The table lists 13 crystals of three elements. For each one it gives the maximum zone-centre phonon frequency without LO shift and minimum optical phonon frequency. All values were calculated with PET-MAD-S 1.6+D3(BJ) in UPET.

```
crystal  structure  max. phonon at Γ, no LO shift (cm⁻¹)  min. optical phonon at Γ (cm⁻¹)
GaAlN2      P4/mmm                                666.41                            236.1
ScGaN2        R-3m                                682.01                            149.4
Li2CuSb      F-43m                                368.20                            135.9
ScTaO4        P2/c                                809.62                            112.0
Sc3GaN4       Cmmm                                685.99                             84.5
Zn2TeSe      P-4m2                                202.01                             67.4
SiPbAs2        R3m                                441.19                             47.4
ZnCdO2         R3m                                588.46                             30.0
ZrHfI8          P2                                221.22                             28.6
SnSeS        P-3m1                                338.36                             26.6
BiTeBr      P6_3mc                                164.07                             19.7
ZnPbSe2       P3m1                                209.96                             13.2
SrPbBr4     P4/nmm                                171.31                            -48.2
```

As a rule, the minimum optical phonon frequency goes up with the maximum zone-centre phonon frequency without LO shift. It is a tendency, not a law. ScTaO4 and GaAlN2 go against the trend. The maximum zone-centre phonon frequency without LO shift is 809.62 cm⁻¹ for ScTaO4 and 666.41 cm⁻¹ for GaAlN2. But the minimum optical phonon frequency is 112.0 cm⁻¹ for ScTaO4 and 236.1 cm⁻¹ for GaAlN2, so it is lower for ScTaO4. The 3 crystals that contain gallium have a mean minimum optical phonon frequency of 156.7 cm⁻¹. The others average 43.3 cm⁻¹. The minimum optical phonon frequency ranges from -48.2 cm⁻¹ for SrPbBr4 up to 236.1 cm⁻¹ for GaAlN2. In the table, a negative phonon frequency stands for an imaginary one. An imaginary frequency means the structure is not stable in this form.